The table below lists 6 crystals of space group P-6m2 with their Poisson's ratio and c-axis Drude plasma energy, all calculated with PBEsol in Quantum ESPRESSO.

| crystal | Poisson's ratio | c-axis Drude plasma energy (eV) |
|---|---|---|
| TiMoN2 | 0.22 | 1.4 |
| Ta2NbCN2 | 0.23 | 2.1 |
| Ta2WCN2 | 0.25 | 0.8 |
| TiTa2CN2 | 0.25 | 3.5 |
| TaW2N3 | 0.29 | 5.4 |
| V2CN | 0.33 | 7.2 |

For the Poisson's ratio, the range runs from 0.22 for TiMoN2 up to 0.33 for V2CN. On the whole, the c-axis Drude plasma energy goes up with the Poisson's ratio: where the Poisson's ratio is higher, the c-axis Drude plasma energy is mostly higher too. One exception is Ta2WCN2 compared with Ta2NbCN2: Ta2WCN2 has the higher Poisson's ratio of the two (0.25 against 0.23), yet its c-axis Drude plasma energy is lower (0.8 eV against 2.1 eV).